# Calculated band gaps for crystals that contain sodium

We calculated the band gaps for 9 crystals that contain sodium, using rVV10 in VASP, and collected the results in the table that follows. The crystal structures were relaxed beforehand with PBE, and these calculations start from those structures. The mean atomic mass is just the formula worked out, not something the calculations produce.

```
crystal	band gap (eV)	mean atomic mass (u)
Na6BiSb (P-6m2)	0.000	58.59
NaLi2CuMoSe4 (P-42m)	0.000	56.92
Na2PtO2 (Immm)	1.374	54.61
NaGeN (P6_3mc)	1.442	36.54
NaLi2TiCuSe4 (P-42m)	1.487	51.57
NaLi2ZrCuSe4 (P-42m)	1.978	56.39
NaLi2HfCuSe4 (P-42m)	1.999	66.09
Na2TaNbO6 (R-3)	2.296	41.58
Na3I2Cl (P-3m1)	2.963	59.70
```

The series NaLi2TiCuSe4 1.487 eV, NaLi2ZrCuSe4 1.978 eV, NaLi2HfCuSe4 1.999 eV swaps a single element for the next one down its group, and the band gap goes up each time. In this table the band gap and the mean atomic mass don't show any clear relation to each other.